With HSE06 in VASP, the ionisation energy, band gap and electron affinity were calculated for 9 sheets that contain bismuth. The table collects the results. The geometries come from an earlier relaxation with PBE+D3(BJ).

<table>
<tr><th>crystal</th><th>form</th><th>ionisation energy (eV)</th><th>band gap (eV)</th><th>electron affinity (eV)</th></tr>
<tr><td>Bi2Te2Se</td><td>turned 180°, Te over Te</td><td>5.5</td><td>1.1</td><td>4.4</td></tr>
<tr><td>Bi4Te5Se</td><td>single layer</td><td>5.7</td><td>1.4</td><td>4.3</td></tr>
<tr><td>Bi2Te3</td><td>parallel, Te over Bi</td><td>5.3</td><td>1.0</td><td>4.2</td></tr>
<tr><td>BiSbI6</td><td>2 layers</td><td>6.6</td><td>2.8</td><td>3.8</td></tr>
<tr><td>Bi4Te3Se3</td><td>2 layers</td><td>5.5</td><td>0.9</td><td>4.6</td></tr>
<tr><td>BiI3</td><td>single layer</td><td>7.1</td><td>3.3</td><td>3.8</td></tr>
<tr><td>Bi2Se2S</td><td>2 layers</td><td>5.9</td><td>1.0</td><td>5.0</td></tr>
<tr><td>Bi4BrCl3O4</td><td>2 layers</td><td>8.1</td><td>3.5</td><td>4.6</td></tr>
<tr><td>Bi2Se3</td><td>parallel, Se over Bi</td><td>6.0</td><td>1.1</td><td>4.9</td></tr>
</table>

At the top end of the band gap range stands Bi4BrCl3O4 with 3.5 eV. The bottom end is Bi4Te3Se3 with 0.9 eV. Crystals with a higher ionisation energy mostly have a larger band gap as well, though the rule does not hold for every pair. Against this tendency, Bi2Se2S has a higher ionisation energy than Bi2Te2Se (5.9 eV against 5.5 eV) but a smaller band gap (1.0 eV against 1.1 eV).